**Crystals that contain sulfur: shear modulus, density and formation energy**

This table holds the shear modulus, density and formation energy of 10 crystals that contain sulfur. The numbers come from PET-OMAD-S+D3(BJ) calculations run in UPET 0.3.1. The mean atomic mass does not come from the calculations. You can get it from the formula alone.

```
crystal	structure	mean atomic mass (u)	shear modulus (GPa)	density (g/cm³)	formation energy (eV/atom)
Al3Se2S	Cm	45.16	21.71	3.357	-0.6946
MgZn5S6	Pmm2	45.30	29.03	3.921	-0.9712
BiPS4	I-4	61.37	17.74	4.690	-0.3512
MgZn5Te3S3	P3m1	69.18	23.94	4.939	-0.6389
Zn5Te2Se2S	Imm2	77.21	26.67	5.559	-0.5090
Sb2Te2S	R3m	106.16	19.99	6.536	-0.1735
Bi4Sb4Te6Se5S	Pm	125.77	21.68	7.486	-0.2669
WMoSe2S2	Pm	83.64	49.38	7.888	-0.8444
WMoTe2SeS	Pmn2_1	107.67	40.49	8.825	-0.4789
W5Se4S6	Cm	95.16	49.62	9.032	-0.8384
```

As a rule, a higher formation energy comes with a lower shear modulus. There may be exceptions. Compare WMoTe2SeS (formation energy -0.4789 eV/atom, shear modulus 40.49 GPa) with Al3Se2S (formation energy -0.6946 eV/atom, shear modulus 21.71 GPa). WMoTe2SeS has the higher formation energy, yet the higher shear modulus. W5Se4S6 and MgZn5S6 are also an exception. W5Se4S6 has the higher formation energy (-0.8384 eV/atom against -0.9712 eV/atom). But its shear modulus is higher: 49.62 GPa against 29.03 GPa. Group the crystals by whether they contain tungsten. The 3 that do have a mean shear modulus of 46.50 GPa. Those that do not have a mean of 22.97 GPa.

Whether all of these crystals can be made is not clear from these calculations. Some of them exist only on paper.